This table collects calculated formation energy, density and mean nearest-neighbour distance for 13 crystals that contain mercury. The calculations used LDA and were carried out in CP2K 2026.2. The mean atomic mass is not a calculated result but follows directly from the formula.

| crystal | formation energy (eV/atom) | density (g/cm³) | mean nearest-neighbour distance (Å) | mean atomic mass (u) |
|---|---|---|---|---|
| Hg3Sb2 (Pn-3m) | 0.234 | 9.318 | 2.9029 | 169 |
| Zn3HgSe4 (R3m) | -0.541 | 6.351 | 2.4423 | 89 |
| HgCdTe2 (R3m) | -0.258 | 6.987 | 2.7973 | 142 |
| Hg5Te4S (Imm2) | -0.158 | 8.051 | 2.6855 | 155 |
| MgCd3HgS5 (R3m) | -0.742 | 4.980 | 2.4927 | 72 |
| ZnCdHgSe3 (Imm2) | -0.456 | 6.623 | 2.5280 | 103 |
| Zn2Hg2TeS3 (P3m1) | -0.433 | 6.653 | 2.4210 | 94 |
| Hg3TeSe2 (P3m1) | -0.168 | 8.179 | 2.6579 | 148 |
| Hg4TeSe3 (P-43m) | -0.178 | 8.198 | 2.6636 | 146 |
| HgPb3Se4 (R3m) | -0.222 | 7.073 | 2.7504 | 142 |
| Zn5HgTeSe5 (P3m1) | -0.527 | 6.122 | 2.4527 | 87 |
| Zn2CdHgTe4 (P3m1) | -0.314 | 6.506 | 2.6632 | 119 |
| Hg2Sn (antifluorite) | 0.095 | 10.918 | 2.9503 | 173 |

As a rule, the mean atomic mass rises as the mean nearest-neighbour distance rises, although individual crystals deviate. MgCd3HgS5 is an exception to this: its mean nearest-neighbour distance is larger than that of Zn2Hg2TeS3 (2.4927 Å against 2.4210 Å), yet its mean atomic mass is lower (72 u against 94 u).

HgCdTe2 and Hg3TeSe2 also run against the tendency. The mean nearest-neighbour distance of HgCdTe2 is larger, at 2.7973 Å compared with 2.6579 Å, but its mean atomic mass, 142 u, is lower than that of Hg3TeSe2 (148 u). The mean nearest-neighbour distance ranges from 2.4210 Å for Zn2Hg2TeS3 to 2.9503 Å for Hg2Sn.

Not every crystal here is known to be makeable. Some exist only on paper, and calculations of this kind do not settle the question.